Quasiparticle mass enhancement, maximum instantaneous d-shell moment and Sommerfeld coefficient in crystals that contain iron, computed values

For 10 crystals that contain iron, quasiparticle mass enhancement, maximum instantaneous d-shell moment and Sommerfeld coefficient were computed using PBEsol+DMFT in w2dynamics 1.1.5 on the bands of Quantum ESPRESSO 7.5, and the results are collected below. Before these calculations, all structures had been relaxed using PBEsol. The calculations assume a paramagnet at 600 K.

| crystal | mass enhancement | max. instantaneous moment of a d shell (μB) | Sommerfeld coefficient γ (mJ/(K²·mol of atoms)) |
|---|---|---|---|
| Fe3Ge (P6_3/mmc) | 3.32 | 2.11 | 23.9 |
| GaFe6Ge2 (P-62m) | 2.95 | 2.15 | 22.5 |
| Fe6Ge2C (P-62m) | 3.34 | 2.14 | 22.1 |
| FeSnPb (Ima2) | 4.16 | 2.20 | 21.2 |
| FeNiSb (P-62m) | 3.99 | 2.30 | 12.8 |
| Ta3NbFe12 (Im-3m) | 2.10 | 1.89 | 8.9 |
| TaNb3Fe12 (Im-3m) | 2.10 | 1.90 | 8.9 |
| FeGe2 (I4/mcm) | 2.28 | 1.83 | 8.7 |
| FeCo (Amm2) | 1.76 | 1.96 | 7.1 |
| FeSi2 (P4/mmm) | 1.32 | 1.57 | 0.8 |

Broadly, where the maximum instantaneous d-shell moment is larger, the quasiparticle mass enhancement is larger too. FeCo and FeGe2 go against this: FeCo has the larger maximum instantaneous d-shell moment (1.96 μB against 1.83 μB), yet its quasiparticle mass enhancement is smaller, 1.76 against 2.28. The quasiparticle mass enhancement ranges from 1.32 for FeSi2 to 4.16 for FeSnPb.